# Crystals of three elements: minimum direct gap and effective electron mass

The table that follows gathers 8 crystals of three elements together with their minimum direct gap and effective electron mass. The values are not measured but calculated, with LDA as implemented in CP2K 2026.2.

| crystal | structure | minimum direct gap (eV) | electron mass (mₑ) |
|---|---|---|---|
| GaInN2 | I-42d | 0.5 | 0.06 |
| Ga2In3P5 | R3m | 0.5 | 0.07 |
| GaAl3As4 | P-43m | 1.3 | 0.14 |
| InBN2 | Amm2 | 0.7 | 0.28 |
| Al4AsP3 | R3m | 2.2 | 0.31 |
| Sc2AlN3 | I-4m2 | 2.3 | 0.63 |
| Na4PbO3 | Cc | 2.3 | 1.69 |
| MgTiO3 | Cm | 2.6 | 3.03 |

By and large, effective electron mass and minimum direct gap move in the same direction in this table. I note an exception in InBN2 and GaAl3As4. Although InBN2 has a larger effective electron mass (0.28 mₑ) than GaAl3As4 (0.14 mₑ), its minimum direct gap of 0.7 eV is smaller than the 1.3 eV found for GaAl3As4. Of the crystals in the table, MgTiO3 has the largest effective electron mass, 3.03 mₑ, and GaInN2 the smallest, 0.06 mₑ. I have separated the 3 crystals that contain gallium from the rest. Their mean effective electron mass is 0.09 mₑ, against 1.19 mₑ for the others.